### Results for crystals that contain gallium: static permittivity and formation energy

I ran PBEsol calculations in VASP for 8 crystals that contain gallium, and the table gives the resulting static permittivity and formation energy.

| crystal | structure | static relative permittivity | formation energy (eV/atom) |
|---|---|---|---|
| ScAl6GaN8 | F-43m | 9 | −1.37 |
| Sc2GaInO6 | P-3m1 | 26 | −2.56 |
| Y2ScGaN4 | R-3m | 56 | −1.44 |
| Sc3GaN4 | P-43m | 13 | −1.38 |
| Sr2NbGaO6 | Fm-3m | 39 | −2.83 |
| YAl2GaN4 | Cm | 11 | −1.14 |
| Al5GaN6 | P31m | 9 | −1.37 |
| GaNO4 | I-4 | 7 | −0.72 |

The formation energy ranges from −2.83 eV/atom for Sr2NbGaO6 to −0.72 eV/atom for GaNO4. As a rule, though not without exceptions, a higher static permittivity goes together with a lower formation energy in this table. Compare YAl2GaN4 with ScAl6GaN8. The static permittivity is 11 for YAl2GaN4 and 9 for ScAl6GaN8, so it is higher for YAl2GaN4, yet the formation energy of YAl2GaN4, −1.14 eV/atom, is higher than the −1.37 eV/atom of ScAl6GaN8. The 3 crystals that contain oxygen have a mean formation energy of −2.04 eV/atom, against −1.34 eV/atom for the others.